This entry records phonon-limited resistivity at 300 K and bulk modulus for 10 crystals of the CsCl type. None of the values are measured: each comes from an r2SCAN calculation in the unnamed code.

```
crystal,resistivity from phonons at 300 K (μΩ cm),bulk modulus (GPa)
MgSc,22,52.15
LiLu,21,34.43
YCu,19,74.53
ScAl,15,81.65
LuAg,14,81.52
GaRu,11,226.19
GaNi,10,176.59
NbW,5,243.81
NbMo,4,224.32
ZnCu,4,134.86
```

There is a general tendency in the table for a higher bulk modulus to go with a lower phonon-limited resistivity at 300 K, although it does not hold for every pair. GaRu goes against this: its bulk modulus is higher than that of ZnCu (226.19 GPa against 134.86 GPa), yet its phonon-limited resistivity at 300 K is higher (11 μΩ cm against 4 μΩ cm).